## Defect formation energy and gap between filled and empty levels: results for point defects in crystals that contain zinc

Below are 18 point defects in crystals that contain zinc with their defect formation energy and gap between filled and empty levels. We computed them with PBE, using Quantum ESPRESSO 7.5.

```
crystal     crystal structure                                                                       defect  defect formation energy (eV)  gap between filled and empty levels (eV)
MgZnH4O4                    –                             O vacancy (3-fold site), sheet, cell of 19 atoms                           3.7                                     2.587
Mg5Zn2O7                 C2/m                          O vacancy (next to 4 Mg and 2 Zn), cell of 41 atoms                           5.2                                     2.491
ZnCd3SeS3                P3m1                                    S vacancy (site 2 of 3), cell of 31 atoms                           2.6                                     1.452
Zn5CdS6                  P3m1                                    S vacancy (site 4 of 6), cell of 35 atoms                           3.5                                     1.449
Zn5Se4S                   R3m                                   Se vacancy (site 1 of 4), cell of 29 atoms                           3.4                                     1.311
ZnCdHgS3                 P3m1                                          Cd-on-Hg antisite, cell of 24 atoms                          −1.0                                     0.634
ZnCd5Se5S                  Pm                            Zn-on-Cd antisite (site 5 of 5), cell of 24 atoms                          −0.2                                     0.517
ZnCdHgTe3                Imm2                                            Te interstitial, cell of 31 atoms                           1.6                                     0.125
MgZn2CdO4                P3m1                                    O vacancy (site 3 of 8), cell of 47 atoms                           3.8                                     0.000
Mg3Zn5O8                   Pm                                             H interstitial, cell of 33 atoms                           1.6                                     0.000
Zn2SeS                  P-4m2                                            Zn interstitial, cell of 33 atoms                           3.1                                     0.000
Zn3Sn2PbP6              P-4m2                                    P vacancy (site 3 of 3), cell of 23 atoms                           0.6                                     0.000
ZnCd2TeSeS               Pmm2                          Zn vacancy (next to 2 S and 2 Te), cell of 23 atoms                           2.7                                     0.000
ZnS                     I-4m2   Li interstitial, −1.5% biaxial strain in the (001) plane, cell of 33 atoms                           1.0                                     0.000
Mg2ZnO3                  C2/m                                   Mg vacancy (site 1 of 3), cell of 35 atoms                           7.2                                     0.000
MgZnO2                   R-3m  Li interstitial, −1.6% biaxial strain in the (0001) plane, cell of 29 atoms                           2.9                                     0.000
Zn2SiO4                 I-42d                                            Cu interstitial, cell of 29 atoms                           3.9                                     0.000
Cu2ZnSnSe4              I-42m                                          Cu-on-Sn antisite, cell of 32 atoms                           1.1                                     0.000
```

The defect formation energy is highest for the Mg vacancy in Mg2ZnO3, with 7.2 eV, and lowest for the Cd-on-Hg antisite in ZnCdHgS3, with −1.0 eV. We see no clear link between the gap between filled and empty levels and the defect formation energy here. Crystals that contain oxygen (7 of them) average 4.0 eV in defect formation energy, the rest 1.7 eV.

All defects are neutral, and their energies refer to exchange of atoms with the pure elements.